# Formation energy and effective electron mass of crystals that contain aluminium

12 crystals that contain aluminium. Columns: formation energy and effective electron mass. Values calculated with PBEsol, run in GPAW. The mean atomic mass column comes from the formula, not from the calculations.

```json
[
  {"crystal": "Mg2Al3InO8", "structure": "Cm", "formation energy (eV/atom)": -2.6482, "electron mass (mₑ)": 0.33, "mean atomic mass (u)": 27},
  {"crystal": "Al2GeSe", "structure": "I-42d", "formation energy (eV/atom)": -0.3058, "electron mass (mₑ)": 0.32, "mean atomic mass (u)": 51},
  {"crystal": "Al4SeC2S", "structure": "I-4", "formation energy (eV/atom)": -0.4808, "electron mass (mₑ)": 0.31, "mean atomic mass (u)": 30},
  {"crystal": "Sr2NbAlO6", "structure": "I4/m", "formation energy (eV/atom)": -3.0999, "electron mass (mₑ)": 0.87, "mean atomic mass (u)": 39},
  {"crystal": "Al3GaTe2S4", "structure": "Cm", "formation energy (eV/atom)": -0.7850, "electron mass (mₑ)": 0.34, "mean atomic mass (u)": 53},
  {"crystal": "AlIn5P6", "structure": "Cm", "formation energy (eV/atom)": -0.2735, "electron mass (mₑ)": 0.08, "mean atomic mass (u)": 66},
  {"crystal": "LiAlS2", "structure": "Pmmm", "formation energy (eV/atom)": -0.8914, "electron mass (mₑ)": 0.51, "mean atomic mass (u)": 25},
  {"crystal": "Cs2AlInBr4Cl2", "structure": "I4/mmm", "formation energy (eV/atom)": -1.5285, "electron mass (mₑ)": 0.35, "mean atomic mass (u)": 80},
  {"crystal": "CsAlSiO4", "structure": "P1", "formation energy (eV/atom)": -2.7311, "electron mass (mₑ)": 0.43, "mean atomic mass (u)": 36},
  {"crystal": "Al8Sb4As3P", "structure": "I-4m2", "formation energy (eV/atom)": -0.2554, "electron mass (mₑ)": 0.15, "mean atomic mass (u)": 60},
  {"crystal": "ScAlGaInS6", "structure": "Cm", "formation energy (eV/atom)": -1.0313, "electron mass (mₑ)": 0.60, "mean atomic mass (u)": 45},
  {"crystal": "Mg2AlTlI8", "structure": "Cmmm", "formation energy (eV/atom)": -0.9188, "electron mass (mₑ)": 0.45, "mean atomic mass (u)": 108}
]
```

In most rows a higher formation energy goes with a smaller effective electron mass. Exception: LiAlS2 has the higher formation energy (-0.8914 eV/atom vs -2.6482 eV/atom for Mg2Al3InO8), but its effective electron mass is larger (0.51 mₑ vs 0.33 mₑ). ScAlGaInS6 against CsAlSiO4 is a further case. The formation energy of ScAlGaInS6 is higher (-1.0313 eV/atom against -2.7311 eV/atom), while its effective electron mass, at 0.60 mₑ, is larger than the 0.43 mₑ found for CsAlSiO4. The 3 crystals that contain oxygen average 0.54 mₑ in effective electron mass. The others average 0.35 mₑ. The largest effective electron mass belongs to Sr2NbAlO6 (0.87 mₑ) and the smallest to AlIn5P6 (0.08 mₑ).